# Lattice parameter a and minimum optical phonon frequency for crystals of space group Pmmm that contain nitrogen

Here we collect 11 crystals of space group Pmmm that contain nitrogen. For each one the table gives the lattice parameter a and minimum optical phonon frequency, calculated with PET-OMat-S using UPET 0.3.1.

| crystal | a (Å) | min. optical phonon at Γ (cm⁻¹) |
|---|---|---|
| YSc2InN4 | 3.31 | 111.9 |
| Mn3Ga2Co3N2 | 3.73 | 75.5 |
| Y3Sc4InN8 | 3.34 | 46.4 |
| Sc2AlGaN4 | 3.09 | 41.2 |
| Sc3AlN4 | 3.12 | -26.5 |
| ZrHf2RuN4 | 3.22 | -125.7 |
| YSc2GaN4 | 3.21 | -136.4 |
| Hf2TiRuN4 | 3.15 | -176.6 |
| YSc2AlN4 | 3.16 | -180.7 |
| Hf2RuSiN4 | 3.02 | -294.8 |
| YSc2BN4 | 3.04 | -612.3 |

YSc2InN4 comes out on top in minimum optical phonon frequency, at 111.9 cm⁻¹, while YSc2BN4 sits at the bottom with -612.3 cm⁻¹. Crystals with a higher minimum optical phonon frequency tend to have a larger lattice parameter a as well, though not in every case.

Compare Sc2AlGaN4 with YSc2GaN4: Sc2AlGaN4 has a higher minimum optical phonon frequency (41.2 cm⁻¹ versus -136.4 cm⁻¹), and still its lattice parameter a of 3.09 Å is smaller than the 3.21 Å of YSc2GaN4. Here is a clean group trend in minimum optical phonon frequency, increasing at every step: YSc2BN4 -612.3 cm⁻¹, YSc2AlN4 -180.7 cm⁻¹, YSc2GaN4 -136.4 cm⁻¹, YSc2InN4 111.9 cm⁻¹. Negative values in this phonon table are the usual way of writing imaginary frequencies. If you see one, the structure is not stable as it stands.